The table below lists the minimum optical phonon frequency, density and Young's modulus of 10 crystals of space group C2/m that contain germanium. All values were calculated with PET-OMAD-S using UPET.

```
crystal	min. optical phonon at Γ (cm⁻¹)	density (g/cm³)	Young's modulus (GPa)
Ge3SnSe4	-66.3	6.0	73
Ge5Sn2S7	-60.6	4.8	73
Ge5Sn2Te7	-51.7	6.5	69
TaWSi2Ge2	133.1	10.7	322
Ge3SnTe4	-48.3	6.5	74
CaLaAg4Ge4	53.4	7.5	91
Ge3SnS4	-70.2	4.8	77
CaLi4LaGe4	74.6	4.2	60
CaLaCu4Ge4	42.0	7.0	108
Ge4Te2SeS	-87.8	5.9	81
```

The highest density in the table is found for TaWSi2Ge2 (10.7 g/cm³), and the lowest density for CaLi4LaGe4 (4.2 g/cm³). As a rule, though not without exceptions, the crystals with the higher Young's moduli are also those with the higher densities. The tendency does not hold for Ge3SnS4 and Ge5Sn2Te7. Here Ge3SnS4 has the higher Young's modulus (77 GPa, against 69 GPa for Ge5Sn2Te7), but its density, 4.8 g/cm³, is lower than the 6.5 g/cm³ found for Ge5Sn2Te7.

By the convention adopted for the table, imaginary phonon frequencies are reported as negative numbers. A structure for which such a frequency is found is not stable in the form in which it was computed.